For 8 point defects in crystals that contain arsenic I calculated the outward shift of the neighbours, defect formation energy and maximum shift of a host atom with PBE, using Quantum ESPRESSO 7.5. The results are in the table below.

| crystal | crystal structure | defect | mean outward shift of neighbours (Å) | defect formation energy (eV) | max. shift of a host atom (Å) |
|---|---|---|---|---|---|
| In3AsN2 | P6_3mc | As vacancy, cell of 35 atoms | -0.3 | -0.4 | 0.4 |
| Ga4In2Sb3As3 | P3m1 | As-on-Sb antisite (site 2 of 3), cell of 36 atoms | -0.1 | -0.3 | 0.2 |
| Al2GaAs2P | P3m1 | P-on-As antisite (next to 4 Al), cell of 24 atoms | -0.1 | -0.3 | 0.1 |
| ZnSnAs2 | P3m1 | Zn vacancy, cell of 35 atoms | -0.2 | 1.8 | 0.2 |
| LiAlAs2O7 | C2 | O vacancy (next to 1 Al, 1 As and 1 Li), cell of 32 atoms | 0.2 | 2.1 | 0.7 |
| Ga3As2P | P3m1 | As vacancy (site 1 of 2), cell of 23 atoms | -0.2 | 2.9 | 0.6 |
| GaIn3As4 | P-43m | In vacancy, cell of 31 atoms | -0.3 | 3.2 | 0.3 |
| Nb4AsP3 | Cm | Nb vacancy (site 2 of 4), cell of 23 atoms | 0.0 | 4.2 | 0.1 |

The highest defect formation energy in the table belongs to the Nb vacancy in Nb4AsP3 (4.2 eV), the lowest to the As vacancy in In3AsN2 (-0.4 eV). I see no clear relation between defect formation energy and outward shift of the neighbours in this table.

Defect energies are for neutral defects, with atoms exchanged with the pure elements.